## Effective hole masses of crystals that contain silicon

Using VASP, the effective hole masses were calculated at the PBEsol level for 11 crystals that contain silicon, and the values are summarised in the following table. The crystal structures used in these calculations had previously been relaxed with PBE. Mean atomic masses were computed from the chemical formulae and do not depend on the calculations.

| crystal | structure | hole mass (mₑ) | mean atomic mass (u) |
|---|---|---|---|
| Si3Ge7 | R3m | 0.06 | 59.27 |
| HgSiO3 | C2/m | 1.36 | 55.33 |
| HfSi2SnO8 | I-4m2 | 2.34 | 40.11 |
| SnSiO4 | C222_1 | 3.97 | 35.13 |
| Na4SiGeS6 | Cm | 1.55 | 32.09 |
| Mg4SiGe3N8 | P1 | 1.81 | 28.45 |
| SiGeO4 | C222_1 | 2.62 | 27.45 |
| TiSiC2 | P6_3mc | 0.56 | 24.99 |
| TiSiC2 | P3m1 | 1.67 | 24.99 |
| TiSiO4 | Pmn2_1 | 1.72 | 23.32 |
| Mg4Si3GeN8 | P1 | 1.55 | 22.89 |

At 3.97 mₑ, the effective hole mass of SnSiO4 is the largest in the set. The smallest value, 0.06 mₑ, belongs to Si3Ge7. No clear relationship between the mean atomic mass and the effective hole mass is apparent in this table. Averaged over the 5 crystals that contain oxygen, the effective hole mass is 2.40 mₑ. For the other crystals the mean is 1.20 mₑ.